The table below lists the change in volume per atom and distance to the site's neighbours of 8 point defects in crystals that contain tin, all calculated with LDA in ABINIT 10.8.3.

```
crystal    crystal structure                                              defect  change in volume (%)  mean distance to neighbours (Å)
TiSnS4                 P-3m1                                              25% As                  -1.6                           2.6143
ZrSnSe3S                P3m1  16.7% Sb, +2.4% biaxial strain in the (0001) plane                  -0.5                           3.0137
GeSn             zinc blende                                              25% In                  -0.4                           2.5971
SnC                   P6_3mc                                               25% N                   0.9                           2.1665
SiSn                   P-6m2                                              25% Pb                   2.2                           2.6755
GeSn5N8                F-43m                                              20% Sb                   2.4                           2.0789
ZrSnS4                  P3m1                                              25% Sb                   4.6                           3.0259
Ba2TiSnO6              Fm-3m                                             16.7% P                  13.2                           2.3982
```

The largest distance to the site's neighbours in the table belongs to ZrSnS4 with 25% Sb (3.0259 Å), the smallest to GeSn5N8 with 20% Sb (2.0789 Å). In this set of crystals, knowing the change in volume per atom tells us little about the distance to the site's neighbours. The two show no clear connection. It is useful to split the table. The 3 crystals that contain sulfur average 2.8846 Å in distance to the site's neighbours, while the others average 2.3832 Å.